I ran vdW-DF-cx calculations in SIESTA for 7 crystals that contain iron, and the table gives the net spin moment per atom, density of states near the Fermi level and degree of spin polarisation near the Fermi level that came out of them. The crystal structures used here had already been relaxed with r2SCAN.

| crystal | net moment per atom (μB) | DOS within 0.2 eV of the Fermi level (states/eV per atom) | degree of spin polarisation (%) |
|---|---|---|---|
| Fe2O3 (R-3c) | 1.45 | 1.3 | 18.81 |
| FeCo3 (Cu3Au type) | 1.81 | 1.1 | 62.42 |
| Fe2Sb (P4/nmm) | 1.61 | 0.8 | 32.42 |
| Fe2B (I4/mcm) | 1.22 | 0.8 | 20.49 |
| FeRuBi2O6 (R3) | 0.52 | 0.6 | 11.41 |
| Sc2FeRuO6 (R3) | 0.40 | 0.6 | 38.82 |
| La2TiFeO6 (Fm-3m) | 0.40 | 0.3 | 99.45 |

A higher density of states near the Fermi level usually goes with a larger net spin moment per atom here. Compare Fe2O3 with FeCo3. Although Fe2O3 has the higher density of states near the Fermi level, 1.3 states/eV per atom against 1.1 states/eV per atom, its net spin moment per atom of 1.45 μB is smaller than that of FeCo3, 1.81 μB. These calculations cannot tell us whether every one of these crystals can actually be made. Some are known only on paper.